The following 9 films with (11-20) faces that contain bromine were calculated with PBEsol in GPAW, and the table gives their mean nearest-neighbour distance and electron affinity.

```
crystal,crystal structure,film,mean nearest-neighbour distance (Å),electron affinity (eV)
TlSbPBr(11-20),R3m,7.9 Å,2.7159,3.2
CaCdAsBr(11-20),P-6m2,4.8 Å,2.6806,2.8
CuAgBrCl(11-20),P3m1,6.0 Å,2.3714,4.1
Ca2BrN(11-20),R-3m,5.5 Å,2.4567,2.3
CuAgBr2(11-20),R3m,8.1 Å,2.4445,4.3
CsBiBrF5(11-20),–,"8 Å, Br at the surface",2.2201,5.7
Cs2BrCl(11-20),R-3m,7.5 Å,3.4301,1.5
Cs2NaBr3(11-20),P-3m1,4.7 Å,3.1171,1.5
NaAgBrCl(11-20),R3m,4.1 Å,2.6192,3.1
```

- With almost equal mean nearest-neighbour distances, 2.4567 Å for Ca2BrN(11-20) and 2.4445 Å for CuAgBr2(11-20), the two crystals differ clearly in electron affinity, at 2.3 eV and 4.3 eV.
- There is a tendency for the electron affinity to be smaller in crystals whose mean nearest-neighbour distance is larger, with some exceptions.
- The tendency does not hold for TlSbPBr(11-20) compared with Ca2BrN(11-20). With a larger mean nearest-neighbour distance (2.7159 Å, against 2.4567 Å for Ca2BrN(11-20)), TlSbPBr(11-20) has a larger electron affinity, 3.2 eV against 2.3 eV.